### Band gaps for crystals of two elements

Below you will find 11 crystals of two elements. Their band gaps were computed with HSE06@PBE in GPAW. The crystal structures had been relaxed with PBEsol before these calculations. The mean atomic mass column is not computed by the method. It is fixed by the formula of each crystal.

```
crystal          band gap (eV)  mean atomic mass (u)
SiO2 (P2_13)              7.47                  20.0
Si2Ge (I-4m2)             1.07                  42.9
In2O3 (C2/c)              2.55                  55.5
LaCl3 (P6_3/m)            6.72                  61.3
Mg3Sb2 (C2/m)             0.54                  63.3
Rb2S (Pnma)               3.12                  67.7
HfO2 (Pa-3)               5.78                  70.2
ZnSe (wurtzite)           2.43                  72.2
NaI (rock salt)           4.65                  74.9
CaI2 (Pnnm)               4.62                  98.0
Cs2Te (Fdd2)              2.67                 131.1
```

Sorting by band gap does not bring any clear order into mean atomic mass for this set. The band gap ranges from 0.54 eV for Mg3Sb2 up to 7.47 eV for SiO2. Crystals that contain oxygen (3 of them) have a mean band gap of 5.27 eV, whereas the other crystals average 3.23 eV.